### Computed minimum optical phonon frequency, band gap and density of states near the Fermi level across crystals of space group Pmmm

Here are minimum optical phonon frequency, band gap and density of states near the Fermi level for 6 crystals of space group Pmmm. Every value was calculated with PBEsol, using Quantum ESPRESSO.

| crystal | min. optical phonon at Γ (cm⁻¹) | band gap (eV) | DOS within 0.2 eV of the Fermi level (states/eV per atom) |
|---|---|---|---|
| TiVC2 | -240.7 | 0.00 | 0.544 |
| TiTaGe2 | 96.4 | 0.00 | 0.704 |
| TiVGe2 | 31.4 | 0.00 | 0.712 |
| TiTaCu2 | 108.4 | 0.00 | 0.931 |
| Co3Ag | 123.2 | 0.00 | 1.082 |
| CoNiRu2 | 134.6 | 0.00 | 1.225 |

CoNiRu2 has the highest minimum optical phonon frequency here (134.6 cm⁻¹), and TiVC2 the lowest (-240.7 cm⁻¹). Mostly, the crystals with a higher minimum optical phonon frequency also show a higher density of states near the Fermi level. Against the tendency, TiTaGe2 and TiVGe2 stand the other way round in density of states near the Fermi level: TiTaGe2 has the higher minimum optical phonon frequency (96.4 cm⁻¹ vs. 31.4 cm⁻¹), but a density of states near the Fermi level of 0.704 states/eV per atom, which is lower than 0.712 states/eV per atom. Measured band gaps are usually larger than those from PBEsol. Imaginary phonon frequencies show up as negative values in the table. Whenever one appears, the structure is not stable in the form that was calculated.